We calculated the defect formation energy and density of states near the Fermi level of 13 nitrogen vacancies with r2SCAN in GPAW. The results are collected in the table below.

| crystal | crystal structure | defect | defect formation energy (eV) | DOS within 0.4 eV of the Fermi level (states/eV per atom) |
|---|---|---|---|---|
| Ba3N | P6_3/mcm | N vacancy, cell of 23 atoms | 0.582 | 0.966 |
| Mo2AlN | P6_3/mmc | N vacancy, cell of 31 atoms | 0.722 | 0.615 |
| SrN2 | I4/mmm | N vacancy, cell of 23 atoms | 0.793 | 0.526 |
| Al2InPN2 | P3m1 | N vacancy (next to 3 Al and 1 In), cell of 23 atoms | 3.237 | 0.143 |
| ZrHfTiN3 | P3m1 | N vacancy (next to 3 Ti and 3 Zr), cell of 23 atoms | 3.291 | 0.375 |
| ZrTiN2 | Amm2 | N vacancy (site 2 of 6), cell of 23 atoms | 3.369 | 0.424 |
| Zr2HfCN2 | P3m1 | N vacancy (next to 6 Zr), cell of 23 atoms | 3.525 | 0.279 |
| ZrHf2CN2 | P-3m1 | N vacancy, cell of 23 atoms | 3.528 | 0.264 |
| TaNbN | P31m | N vacancy (site 1 of 2), cell of 26 atoms | 3.589 | 0.479 |
| Nb3CN2 | P-6m2 | N vacancy, cell of 23 atoms | 4.050 | 0.351 |
| Ta3Nb2CN4 | P3m1 | N vacancy (site 4 of 4), cell of 39 atoms | 4.233 | 0.252 |
| TiTaNb2N4 | P3m1 | N vacancy (next to 3 Nb and 3 Ta), cell of 31 atoms | 4.558 | 0.336 |
| B4AsN3 | Pmm2 | N vacancy (site 1 of 2), cell of 31 atoms | 5.900 | 0.111 |

The density of states near the Fermi level and the defect formation energy tend to move in opposite directions: a higher density of states near the Fermi level usually goes with a lower defect formation energy. The tendency does not hold for the N vacancy in TaNbN and the N vacancy in Al2InPN2. For the N vacancy in TaNbN, the density of states near the Fermi level is 0.479 states/eV per atom and the defect formation energy is 3.589 eV. For the N vacancy in Al2InPN2, they are 0.143 states/eV per atom and 3.237 eV. So the N vacancy in TaNbN has the higher density of states near the Fermi level but the higher defect formation energy. Among these crystals, the defect formation energy ranges from 0.582 eV for the N vacancy in Ba3N to 5.900 eV for the N vacancy in B4AsN3. The energies below describe neutral defects. Any atom added or removed is exchanged with the pure element.